### Crystals of space group Pm: estimated Vickers hardness and Poisson's ratio

The following table gives the estimated Vickers hardness and Poisson's ratio of 11 crystals of space group Pm, as calculated with PET-OMAD-S in UPET 0.3.1.

| crystal | estimated Vickers hardness (GPa) | Poisson's ratio |
|---|---|---|
| Si7SnC8 | 23.0 | 0.197 |
| Si7Ge | 7.3 | 0.258 |
| AlGa3As2P2 | 6.1 | 0.262 |
| Al2GaInSb4 | 4.0 | 0.271 |
| Al8As7P | 5.6 | 0.274 |
| Ga3InAs2P2 | 5.5 | 0.274 |
| Al3GaSbAs2P | 5.1 | 0.276 |
| Al2GaInN4 | 13.7 | 0.277 |
| AlGaIn3Sb5 | 3.5 | 0.286 |
| AlGa4In3Sb8 | 3.3 | 0.289 |
| Al5In3Sb3As2P3 | 4.2 | 0.294 |

The Poisson's ratio and the estimated Vickers hardness tended to move in opposite directions: where the Poisson's ratio was higher, the estimated Vickers hardness was usually lower. An exception to this tendency was Al2GaInN4: its Poisson's ratio was higher than that of Al2GaInSb4 (0.277 against 0.271), yet its estimated Vickers hardness was higher (13.7 GPa against 4.0 GPa).

Al5In3Sb3As2P3 and AlGaIn3Sb5 also departed from the tendency: the Poisson's ratio of Al5In3Sb3As2P3 was higher (0.294 compared with 0.286), but its estimated Vickers hardness (4.2 GPa) was higher than the estimated Vickers hardness of AlGaIn3Sb5 (3.5 GPa). A mean Poisson's ratio of 0.279 was found for the 8 crystals that contain aluminium, and one of 0.243 for the rest. The Poisson's ratio was highest for Al5In3Sb3As2P3, at 0.294, and lowest for Si7SnC8, at 0.197. For Al3GaSbAs2P and Al2GaInN4, the Poisson's ratio nearly coincided (0.276 against 0.277), but the estimated Vickers hardness did not (5.1 GPa against 13.7 GPa).